## Calculated work function and density of states near the Fermi level for films with (010) faces

Here we look at 10 films with (010) faces. For each one, the table gives the work function and density of states near the Fermi level, calculated with PBE using VASP. Before these calculations, the crystal structures had been relaxed with LDA.

```
crystal         crystal structure    film  work function (eV)  DOS within 0.2 eV of the Fermi level (states/eV per atom)
ZnAg3(010)                   C2/m   8.5 Å               4.239                                                       0.32
NiMo2B2(010)                 Immm   4.5 Å               4.976                                                       0.31
Si4GeC(010)                  Imm2   7.3 Å               4.743                                                       0.19
TiMo(010)                    Cmme   9.1 Å               4.563                                                       1.42
LiMg2Sn(010)                   Cm   5.0 Å               3.481                                                       0.49
NiPtSi2(010)               Pmc2_1  22.9 Å               4.661                                                       0.37
Hf2Ti7(010)                  Amm2  20.4 Å               4.332                                                       1.22
TiTaAl4(010)                 Amm2   7.7 Å               4.352                                                       0.49
NiPdGe2(010)               Pmc2_1  17.8 Å               4.263                                                       0.40
Pd2Pt4Ge3(010)               Amm2   5.8 Å               5.034                                                       0.50
```

Of all the crystals in the table, TiMo(010) has the highest density of states near the Fermi level, at 1.42 states/eV per atom, and Si4GeC(010) has the lowest density of states near the Fermi level, at 0.19 states/eV per atom. Sorting the crystals by work function does not bring any order into the density of states near the Fermi level. In this table, the two properties are not clearly related. Hf2Ti7(010) and TiTaAl4(010) have nearly the same work function, 4.332 eV and 4.352 eV, but their density of states near the Fermi level differs clearly: 1.22 states/eV per atom against 0.49 states/eV per atom. It helps to compare groups. Among the 3 crystals that contain titanium, the density of states near the Fermi level averages 1.04 states/eV per atom, whereas the remaining crystals average 0.37 states/eV per atom.